## Computed band gaps for a set of crystals of space group Cm

For 6 crystals of space group Cm, the band gaps were calculated with HSE06+D3(BJ) using VASP, and the results are collected in the table below. Structural relaxation was carried out separately, using r2SCAN, before the properties were calculated. The calculations do not produce the mean atomic mass, which is determined by the formula of each crystal.

| crystal | band gap (eV) | mean atomic mass (u) |
|---|---|---|
| Zn3Hg5Se4S4 | 0.65 | 102.7 |
| Ga5InSb5As | 0.55 | 95.6 |
| In3SbAsP | 0.28 | 95.4 |
| Al2InSb2As | 1.29 | 81.2 |
| Ga2In4As3P3 | 1.03 | 76.4 |
| Ga2InAsN2 | 0.00 | 59.5 |

Al2InSb2As tops the table for band gap with 1.29 eV, while Ga2InAsN2 comes last with 0.00 eV. Sorting by band gap does not bring the mean atomic mass into any recognisable order.